Calculated density of states near the Fermi level and maximum shift of a host atom of point defects in crystals that contain titanium

This table shows the density of states near the Fermi level and maximum shift of a host atom of 13 point defects in crystals that contain titanium. None of the values is measured: all were calculated in VASP with LDA.

```
crystal,crystal structure,defect,DOS within 0.4 eV of the Fermi level (states/eV per atom),max. shift of a host atom (Å)
TiMo,Cmmm,"Mo vacancy, cell of 31 atoms",1.136,0.123
TiPd2PtSi4,Pm,"Si-on-Pt antisite, cell of 32 atoms",0.418,0.359
ZrHf2TiSi8,Pm,"Zr-on-Hf antisite (site 2 of 2), cell of 24 atoms",0.251,0.010
HfTi2N2O,I4mm,"Ti-on-Hf antisite, cell of 30 atoms",0.452,0.072
Ti4ZnSnN2,P-6m2,"N vacancy, cell of 31 atoms",0.622,0.049
TiNb2Al9,C2/m,"Al vacancy (site 4 of 4), cell of 23 atoms",0.450,0.077
TiCu,P4/nmm,"Cu vacancy, −1.5% biaxial strain in the (001) plane, cell of 31 atoms",0.599,0.070
HfTiSi2,Pmc2_1,"Ti vacancy (site 1 of 2), cell of 31 atoms",0.421,0.103
HfTi2WSi8,Pm,"Hf-on-Ti antisite (site 2 of 2), cell of 24 atoms",0.388,0.170
Ti4NbIr2Re,R-3m,"Ti vacancy (14-fold site), cell of 31 atoms",0.600,2.539
Ti3NbAl2C2,P3m1,"Al vacancy (next to 6 Al, 3 Nb and 3 Ti), cell of 31 atoms",0.492,0.055
TiTaCo6,P4/mmm,"H interstitial, cell of 33 atoms",1.096,0.035
Ti3NbC4,R-3m,"C vacancy (next to 3 Nb and 3 Ti), cell of 31 atoms",0.258,0.070
```

The maximum shift of a host atom of the Ti vacancy in Ti4NbIr2Re, 2.539 Å, is the largest in the table, while that of the Zr-on-Hf antisite in ZrHf2TiSi8, 0.010 Å, is the smallest. In this table the maximum shift of a host atom and the density of states near the Fermi level show no clear relation to each other.